On the surface energy, electron affinity, minimum direct gap and ionisation energy of films with (100) faces that contain arsenic

Using VASP 6.6.1 with PBEsol, the surface energy, electron affinity, minimum direct gap and ionisation energy were computed for 8 films with (100) faces that contain arsenic. The table below summarises the results.

| crystal | crystal structure | film | surface energy (J/m²) | electron affinity (eV) | minimum direct gap (eV) | ionisation energy (eV) |
|---|---|---|---|---|---|---|
| Ga3In2As5(100) | I-4m2 | 4.1 Å | 0.509 | 3.924 | 1.144 | 5.068 |
| Ca4As2O(100) | I4/mmm | 4.5 Å | 0.762 | 2.150 | 1.060 | 3.210 |
| Al2InSbAs2(100) | Imm2 | 8.4 Å | 0.600 | 4.106 | 1.108 | 4.994 |
| Al3AsP2(100) | Imm2 | 3.9 Å | 0.754 | 3.814 | 2.238 | 5.904 |
| AlIn4As3P2(100) | C2 | 18.7 Å | 0.857 | 3.529 | 0.917 | 4.446 |
| Al5Sb3As2(100) | I-4m2 | 8.5 Å | 0.657 | 4.272 | 0.963 | 4.918 |
| Al3GaInAs5(100) | Imm2 | 8.1 Å | 0.714 | 4.204 | 1.218 | 5.071 |
| Ga4InAs5(100) | I-4 | 18.2 Å | 0.946 | 4.141 | 0.864 | 4.936 |

No crystal in the table exceeded Al3AsP2(100) in minimum direct gap (2.238 eV), and none fell below Ga4InAs5(100) (0.864 eV). The minimum direct gap and the ionisation energy generally rose together: a larger minimum direct gap mostly went with a higher ionisation energy. This tendency did not hold for Ca4As2O(100) and Ga4InAs5(100). Although Ca4As2O(100) had the larger minimum direct gap (1.060 eV against 0.864 eV), its ionisation energy of 3.210 eV was lower than the 4.936 eV of Ga4InAs5(100).